In the table, calculated values of the transverse speed of sound, density and estimated Vickers hardness are given for 10 crystals that contain nitrogen. The calculations were performed with UPET at the PET-MAD-S 1.6 level.

```
crystal	structure	transverse speed of sound (km/s)	density (g/cm³)	estimated Vickers hardness (GPa)
Si4GeSnN8	Pm	4.279	4.2	11.65
Si3Ge3N8	R-3m	6.299	5.4	32.59
Ga6As5N	P31m	2.936	5.5	7.11
Al2Ga2P3N	Cm	4.174	3.6	9.36
Al3GaPN3	Cm	4.920	3.7	13.40
Ga6AsN5	P31m	3.830	6.1	13.42
Si3Ge3N8	Cc	5.193	4.3	17.60
Ga2B3N5	Cm	6.298	5.1	30.78
InAlN2	R3m	3.887	5.5	12.48
Si3GeSn2N8	R3m	5.141	5.9	23.74
```

The highest estimated Vickers hardness in the table is found for Si3Ge3N8 (R-3m) (32.59 GPa), and the lowest for Ga6As5N (7.11 GPa). The estimated Vickers hardness and the transverse speed of sound are found to rise together in most cases. Ga6AsN5 goes against this: its estimated Vickers hardness is higher than that of Si4GeSnN8 (13.42 GPa against 11.65 GPa), yet its transverse speed of sound is lower (3.830 km/s against 4.279 km/s). The 3 crystals that contain aluminium have a mean estimated Vickers hardness of 11.75 GPa, while the mean for the others is 19.56 GPa.